For 6 crystals of space group Pmma that contain nitrogen, the volume per atom and density were calculated with PBEsol using GPAW. The results are collected in the following table. No calculation is involved in the mean atomic mass, which is fixed by the chemical formula.

| crystal | volume per atom (Å³) | density (g/cm³) | mean atomic mass (u) |
|---|---|---|---|
| LaTiNO2 | 12.1 | 6.4 | 46.56 |
| AlMoN2 | 9.3 | 6.7 | 37.74 |
| NbVN2 | 9.5 | 7.5 | 42.97 |
| VMoN2 | 9.2 | 7.9 | 43.73 |
| NbMoN2 | 10.1 | 8.9 | 54.22 |
| ZrHfN2 | 11.6 | 10.7 | 74.43 |

Ordering the crystals by mean atomic mass shows that the volume per atom mostly follows. Those with a higher mean atomic mass usually have a larger volume per atom. The trend does not hold for all pairs. The mean atomic mass of VMoN2 is higher than that of AlMoN2 (43.73 u against 37.74 u), but its volume per atom is smaller (9.2 Å³ against 9.3 Å³). Separating out the 3 crystals that contain molybdenum gives a mean volume per atom of 9.5 Å³ for this subset and 11.1 Å³ for the others.